Calculated change in volume per atom and distance to the site's neighbours of point defects in crystals that contain niobium

CHGNet 0.3.0 calculations in the chgnet package give the change in volume per atom and distance to the site's neighbours shown below for 11 point defects in crystals that contain niobium.

```
crystal     crystal structure                      defect  change in volume (%)  mean distance to neighbours (Å)
Nb3Al                   Pm-3n                    16.7% Zr                  3.17                           3.0653
TiNbAl6                  Cmmm                    16.7% Sn                  6.75                           2.9085
NbRh3              Cu3Au type                    8.33% Pd                  0.64                           2.7863
TiNbSi4                  C2/m                     16.7% W                 -0.84                           2.6541
TiNbPd2Si2             Pmn2_1                      25% As                  1.74                           2.6473
Ti3NbAl2N2               P3m1  Sn-doped, cell of 32 atoms                  1.61                           2.3864
LiNbO2               P6_3/mmc                    12.5% Na                  1.77                           2.2461
LiNbWO6                    R3  Zn-doped, cell of 36 atoms                 -0.51                           2.2014
Hf2Ti3NbN6               C2/m                     8.33% C                  0.60                           2.1956
YNbO4                    P2/c   W-doped, cell of 24 atoms                 -0.05                           1.9500
LiNbO3                    R3c                      25% Si                 -2.27                           1.8382
```

Where the distance to the site's neighbours is larger, the change in volume per atom is usually larger too. Compared with LiNbO2 with 12.5% Na, NbRh3 with 8.33% Pd has a larger distance to the site's neighbours (2.7863 Å, 2.2461 Å) and still a smaller change in volume per atom (0.64 %, 1.77 %). Crystals that contain oxygen (4 in all) average 2.0589 Å in distance to the site's neighbours, against 2.6634 Å for the remaining ones.